## Crystals that contain iridium: mean nearest-neighbour distance and density of states near the Fermi level

We ran HISS in the unnamed code on 8 crystals that contain iridium. What came out is the mean nearest-neighbour distance and density of states near the Fermi level you see in the table.

```
crystal   structure  mean nearest-neighbour distance (Å)  DOS within 0.2 eV of the Fermi level (states/eV per atom)
Al7Ir          Cmmm                                2.712                                                       0.27
TiIr3    Cu3Au type                                2.703                                                       0.41
Ti5Ir3       P4/mmm                                2.670                                                       0.20
Ni2Ir7        P-31m                                2.602                                                       0.71
Cu2Ir     CdI2 type                                2.576                                                       0.50
Al2RhIr     Heusler                                2.569                                                       0.18
Al2CoIr     Heusler                                2.512                                                       0.20
IrO2         rutile                                1.938                                                       0.36
```

Sort by the density of states near the Fermi level and look at the mean nearest-neighbour distance. It jumps around. No clear relation. The mean nearest-neighbour distance runs from 1.938 Å for IrO2 up to 2.712 Å for Al7Ir.